**Computed Young's modulus, formation energy, elastic constant C33 and elastic constant C44 for a set of crystals of two elements**

For 15 crystals of two elements, the Young's modulus, formation energy, elastic constant C33 and elastic constant C44 were calculated with PBEsol. The program used was VASP. The table below shows the results.

| crystal | Young's modulus (GPa) | formation energy (eV/atom) | C33 (GPa) | C44 (GPa) |
|---|---|---|---|---|
| Cr3B2 (P4/mbm) | 529.70 | -0.480 | 547 | 236.63 |
| RhW (P4/mmm) | 436.20 | -0.182 | 540 | 208.21 |
| VO2 (rutile) | 307.19 | -2.470 | 438 | 134.81 |
| Ir3Si2 (P-3m1) | 298.53 | -0.652 | 318 | 143.63 |
| TaN (wurtzite) | 194.26 | -0.908 | 559 | 51.49 |
| Ta3Nb2 (I4/mmm) | 158.03 | -0.003 | 285 | 52.42 |
| InPd5 (P-62m) | 148.01 | -0.309 | 284 | 43.78 |
| Si9Sn (I-4) | 138.19 | 0.038 | 143 | 67.77 |
| Hf3Be (P6_3/mmc) | 114.71 | 0.108 | 149 | 54.41 |
| Sb4C3 (R-3m) | 97.18 | 1.133 | 77 | 23.37 |
| Zr2Fe (I4/mcm) | 88.55 | -0.184 | 207 | 24.72 |
| SiSn (NiAs type) | 67.62 | 0.315 | 124 | 36.46 |
| InF3 (R-3c) | 44.93 | -2.504 | 65 | 37.52 |
| SrLa (WC type) | 25.75 | 0.168 | 43 | 10.60 |
| InI (NiAs type) | 13.71 | -0.529 | 30 | 14.42 |

Crystals with a higher Young's modulus mostly have a higher elastic constant C44 as well. This is a tendency, not a strict rule. Compare TaN and Si9Sn. TaN has the higher Young's modulus, 194.26 GPa against 138.19 GPa. Its elastic constant C44, however, is lower: 51.49 GPa against 67.77 GPa. The elastic constant C44 is highest for Cr3B2, at 236.63 GPa, and lowest for SrLa, at 10.60 GPa.